# Electron affinity and surface energy calculated for films with (100) faces

For 8 films with (100) faces, the electron affinity and surface energy were calculated with optB88-vdW using CP2K and are given below.

| crystal | crystal structure | film | electron affinity (eV) | surface energy (J/m²) |
|---|---|---|---|---|
| RbAuI3(100) | C2/m | 11.7 Å | 4.7 | 0.241 |
| NaBF4(100) | Cmcm | 3.4 Å | 1.8 | 0.262 |
| Sc2GeTe2Se2(100) | Imm2 | 8.5 Å | 4.3 | 0.386 |
| SrS3(100) | Aea2 | 13.5 Å | 3.8 | 0.495 |
| TiO2(100) | I4_1/amd | 7.6 Å | 5.2 | 0.814 |
| HfSnO4(100) | Cmmm | 13.5 Å | 6.5 | 1.142 |
| ZrO2(100) | P4_2/nmc | 3.6 Å | 3.1 | 1.200 |
| HfNF(100) | Pmn2_1 | 6.6 Å | 2.8 | 1.948 |

Of the crystals listed, HfSnO4(100) has the largest electron affinity (6.5 eV) and NaBF4(100) the smallest (1.8 eV). No clear link between the electron affinity and the surface energy is apparent in these data.